Listed here are 21 crystals that contain tin with their density and volume per atom, calculated with PBEsol in CP2K. The mean atomic mass is not a calculated result. It follows from the formula.

```
crystal             density (g/cm³)  volume per atom (Å³)  mean atomic mass (u)
CsRb3Au7Sn2 (R3m)              8.34                 30.73                   154
GeSnPb2 (P-4m2)                6.88                 36.56                   151
Ti3SnTe8 (P-4)                 6.14                 28.91                   107
HfSnSe4 (Cmmm)                 6.29                 26.98                   102
AuPtGe7Sn (P1)                 8.59                 19.70                   102
Sn3PbSe8 (Cmmm)                5.57                 29.71                   100
Li3ZnPt3Sn (Pmm2)             10.92                 15.02                    99
CoSn (P6/mmm)                  8.66                 17.03                    89
HfSiSnC (P3m1)                 7.40                 18.92                    84
Sn4PbS5 (I4/mmm)               5.59                 25.04                    84
MnCu2SnSe4 (I-42m)             5.42                 23.61                    77
SnS (Pnma)                     5.14                 24.34                    75
Ni3Sn (P6_3/mmc)               9.50                 12.88                    74
HfSnO4 (P-4m2)                 8.77                 11.40                    60
Cu2SnS3 (Cc)                   4.73                 20.03                    57
Si3Sn (P3m1)                   3.54                 23.83                    51
HgSnH2O4 (Pmc2_1)              7.09                 11.28                    48
Sr2TiSnO6 (Pmm2)               5.59                 13.00                    44
Sr2TiSnO6 (Fm-3m)              5.64                 12.90                    44
GeSnO4 (I4_1md)                6.32                 11.18                    43
Li2SnF6 (P-31m)                4.12                 11.04                    27
```

There is a tendency for the mean atomic mass to increase with the volume per atom. For Si3Sn and Li3ZnPt3Sn the order is not as expected. Si3Sn has a larger volume per atom (23.83 Å³ against 15.02 Å³) and a lower mean atomic mass (51 u against 99 u). Averaged over the 3 crystals that contain lead, the volume per atom is 30.44 Å³. The other crystals average 18.49 Å³.